Below are 14 crystals that contain lithium, each with its entropy at 298 K, elastic constant C12, Debye temperature and density as calculated with PET-OMAD-S in UPET 0.3.1.

```
crystal               entropy at 298 K (J/(K·mol of atoms))  C12 (GPa)  elastic Debye temperature (K)  density (g/cm³)
BaLiBi (P6_3/mmc)                                     43.91      11.00                         190.11            6.059
BaLiSb (P6_3/mmc)                                     40.80      15.28                         231.87            4.788
LiTlSe2 (I-42d)                                       39.30      23.87                         161.38            5.729
LiPt2 (cubic Laves)                                   36.42     119.29                         321.51           13.322
LiIn2Ir (Heusler)                                     36.31     100.10                         246.77           10.631
LiHgP (half-Heusler)                                  34.95      43.65                         261.75            7.127
LiAg2Si (Heusler)                                     34.76      80.73                         290.79            7.102
LiMgPdSn (F-43m)                                      32.28      68.46                         303.19            6.420
LiAg (I4_1/amd)                                       32.11      40.09                         252.99            6.145
LiCdP (half-Heusler)                                  29.75      37.77                         354.95            4.536
Li2ZnGe (F-43m)                                       28.60      41.00                         368.08            4.503
LiNi2P2 (I4/mmm)                                      24.86      62.16                         421.54            4.891
LiTaO3 (R3c)                                          18.46      51.26                         520.25            7.466
LiPN2 (I-42d)                                         10.16      16.97                         906.76            2.929
```

The elastic constant C12 ranges from 11.00 GPa for BaLiBi to 119.29 GPa for LiPt2. Ranking the crystals by density and by elastic constant C12 gives broadly similar orders, with a higher density usually meaning a higher elastic constant C12. BaLiBi departs from this tendency: its density is higher than that of Li2ZnGe (6.059 g/cm³ against 4.503 g/cm³), yet its elastic constant C12 is lower (11.00 GPa against 41.00 GPa).